**Computed mean nearest-neighbour distance, maximum atomic spin moment, work function and surface energy of films that contain palladium**

The following table collects the calculated mean nearest-neighbour distance, maximum atomic spin moment, work function and surface energy of 10 films that contain palladium. The calculations were carried out in VASP 6.6.1 at the PBEsol level.

```
crystal         crystal structure   film  mean nearest-neighbour distance (Å)  max. spin moment of an atom (μB)  work function (eV)  surface energy (J/m²)
NiPd3(001)                   C2/c  6.6 Å                                2.583                              1.00               5.242                  1.729
FePd(10-10)             NiAs type  6.9 Å                                2.544                              3.01               4.929                  1.823
MnPdTe2(11-20)              P-3m1  8.3 Å                                2.656                              3.54               4.670                  0.539
Fe2CoPd(110)               P4/mmm  3.8 Å                                2.372                              2.91               4.742                  2.299
FeNi2Pd(100)               I4/mmm  5.4 Å                                2.495                              3.10               4.787                  2.393
Ni2Pd(010)                   Immm  7.0 Å                                2.468                              0.79               5.031                  2.298
Ho2ZnPd(110)               P4/mmm  5.0 Å                                2.835                              3.47               3.056                  0.970
NiPd(10-10)                 P-3m1  9.2 Å                                2.457                              0.79               5.154                  1.624
GdPd3(111)             Cu3Au type  9.4 Å                                2.819                              6.79               4.066                  1.508
Ni3Pd2(100)                  C2/m  7.3 Å                                2.479                              0.83               5.018                  2.240
```

The mean maximum atomic spin moment is 1.30 μB over the 5 crystals that contain nickel and 3.94 μB over the remaining ones. Crystals with a larger work function tend to have a smaller maximum atomic spin moment. Of NiPd3(001) and Ni2Pd(010), it is NiPd3(001) that has the larger work function (5.242 eV, against 5.031 eV for Ni2Pd(010)). Its maximum atomic spin moment, however, is larger: 1.00 μB against 0.79 μB.